## Results for crystals of space group Amm2: effective electron mass, longitudinal speed of sound and maximum zone-centre phonon frequency without LO shift

The table below lists the effective electron mass, longitudinal speed of sound and maximum zone-centre phonon frequency without LO shift of 14 crystals of space group Amm2, as calculated with PBEsol in the unnamed plane-wave code. Unlike the other columns, the mean atomic mass comes from the formula of each crystal rather than from the calculations.

```
crystal     electron mass (mₑ)  longitudinal speed of sound (km/s)  max. phonon at Γ, no LO shift (cm⁻¹)  mean atomic mass (u)
Al4Sb3As                  0.11                               4.876                                 347.7                    69
Ga4As3P                   0.05                               5.149                                 340.0                    67
Ag5S4NCl2                 0.26                               3.867                                 514.2                    63
Ba2TiPbO6                 0.58                               5.249                                 681.5                    63
Al2In2SbP3                0.12                               5.150                                 412.6                    62
Al4SbAs3                  0.15                               5.439                                 370.4                    57
Ba2ZrGeO6                 0.35                               5.943                                 714.2                    53
Sr2HfTiO6                 2.92                               6.212                                 778.0                    50
MgZnCd2O4                 0.10                               5.180                                 513.9                    47
WMoO6                     0.42                               6.281                                 968.3                    47
Al4As3P                   0.30                               6.197                                 400.2                    45
AlInB2P4                  0.51                               7.321                                 656.7                    36
MgTiGeO5                  1.03                               8.004                                 792.5                    28
Al4SiSnO10                0.53                               8.755                                 909.4                    26
```

Of the crystals in the table, Al4SiSnO10 has the highest longitudinal speed of sound, at 8.755 km/s, and Ag5S4NCl2 the lowest longitudinal speed of sound, at 3.867 km/s. In general, a higher mean atomic mass goes along with a lower longitudinal speed of sound in these crystals, with some exceptions. The comparison between Ba2ZrGeO6 and MgZnCd2O4 departs from this pattern, since Ba2ZrGeO6 has the higher mean atomic mass, 53 u against 47 u, while its longitudinal speed of sound is higher, 5.943 km/s against 5.180 km/s.